Below are calculated values for 8 crystals of four elements. The table gives the formation energy, mean nearest-neighbour distance and effective electron mass, computed with PBEsol in VASP.

| crystal | structure | formation energy (eV/atom) | mean nearest-neighbour distance (Å) | electron mass (mₑ) |
|---|---|---|---|---|
| YSc2In2N5 | Immm | -1.10 | 2.2757 | 0.318 |
| Ba3SrSn2O8 | Cm | -2.49 | 2.2030 | 0.384 |
| BaSn2PbO6 | Imm2 | -1.90 | 2.1746 | 0.522 |
| Y3AlGaN5 | Cm | -1.28 | 2.1416 | 0.333 |
| KScHf2O6 | Pmm2 | -3.22 | 2.0911 | 0.701 |
| Y2TaNbO8 | P-4m2 | -3.23 | 2.0092 | 0.472 |
| Na3Co3GeO8 | P2/m | -1.52 | 1.9913 | 1.045 |
| CdMoSiO6 | P312 | -2.06 | 1.8627 | 1.121 |

The mean nearest-neighbour distance and the effective electron mass tend to move in opposite directions. A larger mean nearest-neighbour distance usually comes with a smaller effective electron mass. Ba3SrSn2O8 and Y3AlGaN5 go against this. Ba3SrSn2O8 has a larger mean nearest-neighbour distance (2.2030 Å against 2.1416 Å), yet its effective electron mass is larger (0.384 mₑ against 0.333 mₑ). Of the crystals in the table, 3 contain yttrium. They average 0.374 mₑ in effective electron mass. The remaining crystals average 0.755 mₑ.